### Crystals that contain niobium: shear modulus, mean nearest-neighbour distance and Debye temperature

The workflow computed shear modulus, mean nearest-neighbour distance and Debye temperature for 15 crystals that contain niobium. It used PET-OMAD-S as the method and UPET 0.3.1 as the program. The results are collected in the following table. Mean atomic masses are taken from the chemical formulas. They are not outputs of the calculations.

```
crystal	shear modulus (GPa)	mean nearest-neighbour distance (Å)	mean atomic mass (u)	elastic Debye temperature (K)
Li2Nb3TeS6 (Amm2)	22.1	2.47	51	279.7
NbWO5 (Pmc2_1)	24.6	1.84	51	280.9
NbP (rock salt)	50.3	2.52	62	372.5
ZrNb3Si4 (Pmm2)	58.5	2.63	60	406.0
TaNbMo2 (Cmm2)	61.9	2.71	116	302.4
NbMo2 (Fmmm)	75.5	2.70	95	367.4
YNbV5Sn6 (Cmm2)	80.5	2.78	88	397.3
NbRhSi (half-Heusler)	83.8	2.53	75	437.1
Nb2BAs (P6_3/mmc)	112.5	2.37	68	515.8
TaNbC2 (Pmm2)	118.9	2.25	74	488.9
Ta3NbC4 (Pm-3m)	148.9	2.22	85	506.8
HfTa2NbC4 (Pmm2)	156.6	2.22	85	521.5
TaNbCN (P31m)	162.2	2.23	75	563.1
TaNbN2 (Imm2)	196.2	2.22	75	609.2
TiNbB4 (P6/mmm)	221.9	1.97	31	979.7
```

Of all crystals in the table, TiNbB4 has the highest shear modulus, with 221.9 GPa. Li2Nb3TeS6 has the lowest, with 22.1 GPa. The Debye temperature and the shear modulus mostly rise together. Where the Debye temperature is higher, the shear modulus is usually higher too. The tendency does not hold for every pair. For NbP, the Debye temperature is higher than for TaNbMo2 (372.5 K and 302.4 K), but the shear modulus is lower (50.3 GPa and 61.9 GPa). A further exception concerns ZrNb3Si4 and NbMo2. Of the two, ZrNb3Si4 has the higher Debye temperature: 406.0 K compared with 367.4 K. Yet the shear modulus of ZrNb3Si4 is lower than that of NbMo2: 58.5 GPa compared with 75.5 GPa. The mean shear modulus is 140.8 GPa for the 6 crystals that contain tantalum and 81.1 GPa for all others.